The table below lists the change in volume per atom and distance to the site's neighbours of 10 tantalum-doped crystals that contain oxygen, all calculated with PBE in the unnamed plane-wave code.

| crystal | crystal structure | defect | change in volume (%) | mean distance to neighbours (Å) |
|---|---|---|---|---|
| TiSe2O6 | P2_1/c | Ta-doped, cell of 36 atoms | 1.7 | 1.99 |
| Zr3HfO8 | Pmm2 | Ta-doped, cell of 24 atoms | -0.3 | 1.99 |
| IrWO5 | Amm2 | Ta-doped, cell of 28 atoms | 0.7 | 1.99 |
| MgCdSn2O6 | R3 | Ta-doped, cell of 40 atoms | 0.7 | 2.03 |
| Ba2ZrTiO6 | Amm2 | Ta-doped, cell of 40 atoms | -0.4 | 2.00 |
| ZrTi2Pb3O9 | Cmm2 | Ta-doped, cell of 30 atoms | -1.9 | 1.86 |
| ReMoO6 | P4mm | Ta-doped, cell of 32 atoms | 1.8 | 1.99 |
| ZrTiPb2O6 | Pmm2 | Ta-doped, cell of 40 atoms | -2.3 | 1.98 |
| SrTiO3 | cubic perovskite | Ta-doped, cell of 40 atoms | 1.4 | 1.98 |
| W3MoO12 | P4 | Ta-doped, cell of 32 atoms | 2.2 | 1.94 |

Next, look at change in volume per atom against distance to the site's neighbours. Here the values do not follow any clear pattern. A quick scan shows that the change in volume per atom ranges from -2.3 % for Ta-doped ZrTiPb2O6 up to 2.2 % for Ta-doped W3MoO12.